Calculated outward shift of the neighbours, maximum shift of a host atom and defect formation energy of point defects in crystals that contain silicon

For 19 point defects in crystals that contain silicon, the table gives the outward shift of the neighbours, maximum shift of a host atom and defect formation energy, all calculated in the unnamed plane-wave code at the r2SCAN level.

| crystal | crystal structure | defect | mean outward shift of neighbours (Å) | max. shift of a host atom (Å) | defect formation energy (eV) |
|---|---|---|---|---|---|
| SiGe3O8 | P2/m | Si-on-Ge antisite (site 2 of 2), cell of 48 atoms | -0.07 | 0.083 | -3.051 |
| Si2GeSnC2 | I-4m2 | Ge vacancy, cell of 29 atoms | -0.28 | 0.417 | -0.634 |
| Pt2SiGe | Pmc2_1 | Si-on-Ge antisite, cell of 32 atoms | -0.05 | 0.096 | -0.516 |
| Ti2MoSi2 | P4/mbm | Ti-on-Mo antisite, cell of 40 atoms | 0.00 | 0.022 | -0.373 |
| SiGeSn2 | P3m1 | Ge-on-Si antisite (next to 1 Ge and 3 Sn), cell of 32 atoms | 0.03 | 0.041 | -0.183 |
| TiPdSi2 | Pmc2_1 | Si vacancy (next to 3 Pd, 2 Si and 4 Ti), cell of 31 atoms | -0.05 | 0.362 | 0.984 |
| NiPd2PtSi4 | Pm | Si vacancy (site 3 of 4), cell of 31 atoms | 0.05 | 0.120 | 1.060 |
| Cu2SiTe3 | Imm2 | Si-on-Te antisite (next to 2 Cu and 2 Si), cell of 30 atoms | -0.25 | 0.262 | 1.108 |
| NiPdSi2 | Pmn2_1 | Si vacancy (site 1 of 2), cell of 31 atoms | 0.00 | 0.175 | 1.118 |
| Co3NiSi4 | R3 | Ni vacancy, cell of 31 atoms | -0.04 | 0.102 | 1.131 |
| Si4Ge3C | P-42m | Ge vacancy (site 2 of 2), −3% biaxial strain in the (001) plane, cell of 31 atoms | -0.50 | 0.560 | 1.634 |
| Zr2WSi2 | P4/mbm | W vacancy, cell of 29 atoms | 0.05 | 0.084 | 2.029 |
| Si5GeSn2 | Cm | Sn vacancy (next to 1 Ge, 2 Si and 1 Sn), cell of 31 atoms | -0.48 | 1.193 | 2.337 |
| Si3Ge4Sn | P-43m | Sn vacancy, cell of 31 atoms | -0.26 | 0.259 | 2.918 |
| W4Si5Ge3 | Amm2 | W vacancy (next to 1 Ge and 9 Si), cell of 23 atoms | -0.04 | 0.058 | 3.425 |
| Si11Ge3 | Cm | Ge vacancy (site 3 of 3), cell of 55 atoms | -0.30 | 0.435 | 3.951 |
| Sc2AlSi2 | P4/mbm | Si-on-Sc antisite, cell of 30 atoms | 0.00 | 0.073 | 4.061 |
| CaMn2Si4O12 | C2 | O vacancy (site 3 of 6), cell of 37 atoms | -0.08 | 0.125 | 5.094 |
| MgZnSiO4 | Imma | Zn vacancy, cell of 27 atoms | 0.09 | 0.137 | 5.365 |

- The largest maximum shift of a host atom in the table belongs to the Sn vacancy in Si5GeSn2, at 1.193 Å, and the smallest maximum shift of a host atom belongs to the Ti-on-Mo antisite in Ti2MoSi2, at 0.022 Å.
- On the whole, a larger maximum shift of a host atom goes along with a smaller outward shift of the neighbours in this table.
- Compare the Zn vacancy in MgZnSiO4 with the W vacancy in W4Si5Ge3. Although the maximum shift of a host atom of the Zn vacancy in MgZnSiO4 is larger (0.137 Å against 0.058 Å), its outward shift of the neighbours is larger, at 0.09 Å against -0.04 Å.
- On average, the maximum shift of a host atom is 0.478 Å for the 4 crystals that contain tin and 0.180 Å for the rest.

These are neutral defects, with energies given for exchange of atoms with the pure elements.